Exercise: band gaps across crystals that contain hydrogen

Using VASP 6.6.1 with TASK, band gaps were computed for 7 crystals that contain hydrogen, and these values make up the table below. These values were computed on structures relaxed beforehand with rVV10. Unlike the other columns, the mean atomic mass comes from the chemical formula, not from the calculations.

```
crystal  structure  band gap (eV)  mean atomic mass (u)
H3CF        P2_1/c            9.4                   6.8
H3CCl       P2_1/c            6.9                  10.1
H4CN2O    P2_12_12            6.7                   7.5
H3CBr       P2_1/c            5.6                  19.0
H4CSN2    P2_12_12            4.1                   9.5
H4SeCN2   P2_12_12            3.7                  15.4
TeH4CN2   P2_12_12            2.9                  21.5
```

At the top of the range stands H3CF, with a band gap of 9.4 eV. At the bottom stands TeH4CN2, with 2.9 eV. Band gap and mean atomic mass tend to move in opposite directions here, a larger band gap mostly coming with a lower mean atomic mass. Against the tendency, H3CCl combines a larger band gap than H4CN2O (6.9 eV against 6.7 eV) with a mean atomic mass that is higher (10.1 u against 7.5 u). If only the 4 crystals that contain nitrogen are taken, the mean band gap is 4.3 eV. Without them it is 7.3 eV.